# Crystals of four elements and their density, density of states near the Fermi level and formation energy

For 11 crystals of four elements, density, density of states near the Fermi level and formation energy were calculated with the unnamed plane-wave code at the PBEsol level, and the results are collected below. Unlike the other columns, the mean atomic mass comes from the formula and not from the calculations.

```
crystal      structure  density (g/cm³)  DOS within 0.2 eV of the Fermi level (states/eV per atom)  formation energy (eV/atom)  mean atomic mass (u)
GaB2PN2           Imm2              2.9                                                       0.12                     −0.6054                    25
TiNb2SiC4         P3m1              5.1                                                       0.43                      0.0136                    39
Cd2MoSiO6        Fm-3m              7.0                                                       0.33                     −1.6289                    44
Zn2Ni2AsP         P4mm              7.5                                                       0.43                     −0.1364                    59
Al3NiCuPt         P4mm              8.5                                                       0.30                     −0.6147                    66
Cs2HgPBr6       P4/mmm              5.1                                                       0.12                     −1.0705                    98
Ca3In3CdPb        R-3m              5.9                                                       0.58                     −0.2484                    98
SrCuAuGe2        I-4m2              8.4                                                       0.31                     −0.4614                    99
PdPtSiGe        P2_1/m             10.8                                                       0.28                     −0.5997                   101
CuAg2Pd3Sn2       Pmm2             10.8                                                       0.38                     −0.2661                   104
Ag3AuBi3Sb        Pmm2             10.8                                                       0.35                      0.0712                   159
```

Where the formation energy is higher, the density of states near the Fermi level is usually higher too. The trend does not hold for GaB2PN2 and Cd2MoSiO6. Although GaB2PN2 has the higher formation energy (−0.6054 eV/atom against −1.6289 eV/atom), its density of states near the Fermi level is lower: 0.12 states/eV per atom against 0.33 states/eV per atom. Among these crystals, Ag3AuBi3Sb has the highest formation energy (0.0712 eV/atom) and Cd2MoSiO6 the lowest (−1.6289 eV/atom).